Each row of the table is one of 8 crystals of space group Cmmm, with its mean nearest-neighbour distance, band gap and formation energy as obtained from SCAN calculations in VASP.

```json
[
  {"crystal": "TiCO4", "mean nearest-neighbour distance (Å)": 1.7030, "band gap (eV)": 0.00, "formation energy (eV/atom)": -1.14},
  {"crystal": "ZrGe2SnO8", "mean nearest-neighbour distance (Å)": 1.9323, "band gap (eV)": 2.40, "formation energy (eV/atom)": -2.28},
  {"crystal": "RuWO4", "mean nearest-neighbour distance (Å)": 1.9542, "band gap (eV)": 0.00, "formation energy (eV/atom)": -1.69},
  {"crystal": "LaNbO4", "mean nearest-neighbour distance (Å)": 2.0472, "band gap (eV)": 2.41, "formation energy (eV/atom)": -3.24},
  {"crystal": "HfSnO4", "mean nearest-neighbour distance (Å)": 2.0661, "band gap (eV)": 2.99, "formation energy (eV/atom)": -2.88},
  {"crystal": "Sc3InN4", "mean nearest-neighbour distance (Å)": 2.2453, "band gap (eV)": 1.17, "formation energy (eV/atom)": -1.62},
  {"crystal": "AlWSe4", "mean nearest-neighbour distance (Å)": 2.4714, "band gap (eV)": 0.00, "formation energy (eV/atom)": -0.30},
  {"crystal": "AgMo", "mean nearest-neighbour distance (Å)": 2.6383, "band gap (eV)": 0.00, "formation energy (eV/atom)": 0.55}
]
```

As a general tendency, the band gap and the formation energy move in opposite directions: crystals whose band gap is larger usually have a lower formation energy. This does not hold for HfSnO4 and LaNbO4. Although HfSnO4 has the larger band gap of the two (2.99 eV against 2.41 eV), its formation energy is higher, at -2.88 eV/atom against -3.24 eV/atom. The 5 crystals that contain oxygen have a mean band gap of 1.56 eV, against 0.39 eV for the rest.